Calculated minimum direct gap, electron affinity and ionisation energy for films with (010) faces

The minimum direct gap, electron affinity and ionisation energy shown here for 10 films with (010) faces come from PBE calculations run in CP2K. Relaxation of the structures had been done with LDA in advance.

```
crystal         crystal structure    film  minimum direct gap (eV)  electron affinity (eV)  ionisation energy (eV)
Sb4Te3Se3(010)                 Cm   4.1 Å                      1.2                   3.282                     4.5
TiZnMoO6(010)                  Cm   7.3 Å                      2.6                   4.316                     6.9
MgZnO2(010)                    Cm   6.5 Å                      2.2                   3.500                     5.7
NbAlO4(010)                  Cmmm   6.5 Å                      2.9                   4.273                     7.2
Si2GeN4(010)               P2_1/m   7.4 Å                      1.0                   4.793                     5.8
Ta2O5(010)                   Cmmm  13.0 Å                      2.2                   4.465                     5.5
Ga3AlN4(010)                   Cm   4.7 Å                      1.6                   3.905                     5.5
LiSbSe2(010)                   Cm   5.6 Å                      0.2                   4.565                     4.8
PdPtSe2S2(010)             P2_1/c   5.6 Å                      0.4                   4.862                     5.1
K2PtS2(010)                  Immm  13.7 Å                      1.1                   3.349                     4.0
```

Of all entries, NbAlO4(010) has the largest minimum direct gap, at 2.9 eV, and LiSbSe2(010) the smallest, at 0.2 eV. The table shows a tendency for a larger minimum direct gap to go along with a higher ionisation energy. One exception is Ta2O5(010): its minimum direct gap is larger than that of Si2GeN4(010) (2.2 eV against 1.0 eV), yet its ionisation energy is lower (5.5 eV against 5.8 eV). Minimum direct gap averages 2.5 eV among the 4 crystals that contain oxygen and 0.9 eV among the others.